### Computed mean nearest-neighbour distance, Fermi velocity and density of states near the Fermi level for selected crystals of space group P-6m2 that contain phosphorus

The values in the table were not taken from experiment but calculated with PBEsol in GPAW 26.7.0: they gave the mean nearest-neighbour distance, Fermi velocity and density of states near the Fermi level of 8 crystals of space group P-6m2 that contain phosphorus. We obtained the mean atomic mass from the formula of each crystal, not from the calculations.

```
crystal  mean nearest-neighbour distance (Å)  mean Fermi velocity (×10⁵ m/s)  mean atomic mass (u)  DOS within 0.2 eV of the Fermi level (states/eV per atom)
Fe2GeP                                  2.29                             2.2                 53.82                                                      0.942
Co2SbP                                  2.36                             4.5                 67.65                                                      0.653
Ni2GeP                                  2.34                             5.4                 55.25                                                      0.527
Ni2AsP                                  2.35                             5.6                 55.82                                                      0.496
Co2BiP                                  2.37                             4.5                 89.45                                                      0.479
Mo2AsP                                  2.46                             5.7                 74.45                                                      0.433
SnPF                                    2.58                             7.9                 56.23                                                      0.321
TaNbP2                                  2.52                             3.7                 83.95                                                      0.171
```

Reading down the column, we found the largest mean nearest-neighbour distance for SnPF (2.58 Å) and the smallest mean nearest-neighbour distance for Fe2GeP (2.29 Å). Crystals with a larger mean nearest-neighbour distance mostly had a lower density of states near the Fermi level, though the tendency was not strict. One exception was Co2SbP. Its mean nearest-neighbour distance of 2.36 Å was larger than the 2.34 Å of Ni2GeP, but its density of states near the Fermi level of 0.653 states/eV per atom was higher than the 0.527 states/eV per atom of Ni2GeP.